Calculations with SevenNet-0, performed in SevenNet, yield the elastic constant C11, elastic constant C13, elastic constant C12 and formation energy of the 10 crystals of four elements listed below.

```
crystal    structure  C11 (GPa)  C13 (GPa)  C12 (GPa)  formation energy (eV/atom)
ZrHfNb2O8        I-4      281.6      81.41        112                       -2.86
LaTiAl2O6     P4/mmm      341.6     144.46        176                       -2.83
BaTiAl2O6     P4/mmm      262.1     114.21        203                       -2.56
Sr2HfPbO6     P4/mmm      225.8      62.96        107                       -2.52
Ba2NbSnO6     P4/mmm      223.4      64.22         57                       -2.52
ScAlB2N4        P3m1      257.5     133.37        173                       -0.91
ZnCd2HgS4       P3m1       75.0      37.81         46                       -0.53
NiIrSiGe        P4mm      167.7     105.34        190                       -0.41
Mg2Cu2CO         R3m      108.6      61.05         79                       -0.08
CoPdW8Si2       P422      343.5     202.57        269                       -0.07
```

- A higher elastic constant C12 goes, as a rule, with a higher elastic constant C13.
- A counterexample is provided by BaTiAl2O6 and LaTiAl2O6. The elastic constant C12 is 203 GPa for BaTiAl2O6 and 176 GPa for LaTiAl2O6, so that of BaTiAl2O6 is higher. The elastic constant C13 is 114.21 GPa for BaTiAl2O6 and 144.46 GPa for LaTiAl2O6, so that of BaTiAl2O6 is lower.
- Likewise, NiIrSiGe has a higher elastic constant C12 than ScAlB2N4, at 190 GPa compared with 173 GPa, but the elastic constant C13 of NiIrSiGe (105.34 GPa) is lower than that of ScAlB2N4 (133.37 GPa).
- The elastic constant C12 ranges from 46 GPa for ZnCd2HgS4 to 269 GPa for CoPdW8Si2.

Calculations of this kind do not establish whether all of these crystals can be made. Some of them exist only on paper.